Computed values of lattice parameter c, linear thermal expansion coefficient at 300 K, shear modulus and volume per atom for crystals of space group P-4m2 that contain antimony

For 6 crystals of space group P-4m2 that contain antimony, the table gives the lattice parameter c, linear thermal expansion coefficient at 300 K, shear modulus and volume per atom as calculated with PBEsol in Quantum ESPRESSO.

\begin{tabular}{lrrrr}
\hline
crystal & c (Å) & linear thermal expansion at 300 K (×10⁻⁶/K) & shear modulus (GPa) & volume per atom (Å³) \\
\hline
B2SbP & 4.91 & 4.0 & 112.64 & 14.44 \\
Ga2SbP & 5.79 & 5.9 & 38.82 & 24.07 \\
Ga2SbAs & 5.89 & 6.4 & 34.89 & 25.57 \\
Al2SbAs & 5.92 & 4.1 & 33.51 & 25.90 \\
InAlSb2 & 6.32 & 4.5 & 24.68 & 31.63 \\
In2SbAs & 6.30 & 5.2 & 21.88 & 31.30 \\
\hline
\end{tabular}

Knowing the linear thermal expansion coefficient at 300 K of a crystal here says little about its shear modulus. No crystal here exceeds Ga2SbAs in linear thermal expansion coefficient at 300 K, and none falls below B2SbP.